The following 15 crystals that contain lithium were calculated with r2SCAN in GPAW, and the table gives their volume per atom and bulk modulus.

```
crystal       structure  volume per atom (Å³)  bulk modulus (GPa)
CsLiBr2          P4/nmm                 33.59                16.2
LiBr        zinc blende                 25.30                20.8
NaLi7             Im-3m                 23.19                12.0
NaLi3Br4          Pm-3m                 22.39                26.4
LiZnSb     half-Heusler                 21.24                47.2
NaLiCl2          P4/mmm                 19.64                31.7
Li2Zn2SbP         P-4m2                 18.29                55.1
Li2Se      antifluorite                 18.06                34.8
LiLuRhSb          F-43m                 17.53               108.3
Li2InPt           F-43m                 15.92                78.3
Li2S           P6_3/mmc                 15.77                39.5
LiPd2Sn         Heusler                 15.68               116.9
LiGa2Rh         Heusler                 13.61               123.2
Li2Pt            P6/mmm                 13.53                69.3
LiH           rock salt                  8.13                35.4
```

Crystals with a larger volume per atom tend to have a lower bulk modulus, though not in every case. LiLuRhSb and LiH do not follow this tendency. LiLuRhSb has the larger volume per atom (17.53 Å³ against 8.13 Å³), but its bulk modulus (108.3 GPa) is higher than that of LiH (35.4 GPa). One more exception is given by LiZnSb and Li2Se. Although the volume per atom of LiZnSb is larger (21.24 Å³ compared with 18.06 Å³), the bulk modulus of LiZnSb is higher (47.2 GPa compared with 34.8 GPa). A similar volume per atom does not imply a similar bulk modulus: Li2S and LiPd2Sn have volumes per atom of 15.77 Å³ and 15.68 Å³, but bulk moduli of 39.5 GPa and 116.9 GPa. Splitting the table by whether the crystals contain bromine gives mean volumes per atom of 27.09 Å³ for those 3 crystals and 16.72 Å³ for the others. The volume per atom ranges from 8.13 Å³ for LiH to 33.59 Å³ for CsLiBr2.